# Crystals of four elements compared by density and volume per atom

For 12 crystals of four elements, the density and volume per atom were calculated with SevenNet-0 in SevenNet. The results are listed in the table below.

```
crystal,structure,density (g/cm³),volume per atom (Å³)
HfIrRu2O8,Pmmm,8.53,11.37
ZrNbPb2O6,P4mm,7.90,14.59
Mg2Zn5CdO8,R3m,4.95,12.90
InSnIO3,Pmmm,6.36,17.78
ZnAl4CuO8,F-43m,4.43,9.77
MgZn2CdO4,P3m1,5.12,13.44
Zr2HfTi2N5,I4/mmm,7.79,11.22
TiSn2BiO6,Fm-3m,6.89,14.22
KLaZr2O6,Pmm2,5.13,14.79
Al6CoNi3Rh2,Pmm2,6.63,12.58
Ge2SnTe2Se,Cm,5.75,28.78
Al3CoPtRu,P4mm,9.07,13.30
```

Here the density and the volume per atom do not vary together in any recognizable way. To obtain the density, divide the mean atomic mass by the volume per atom. If mass is given in u and volume in Å³, the factor 1.6605 converts the result to g/cm³. The 3 crystals that contain tin have a mean volume per atom of 20.26 Å³. For the others the mean is 12.66 Å³.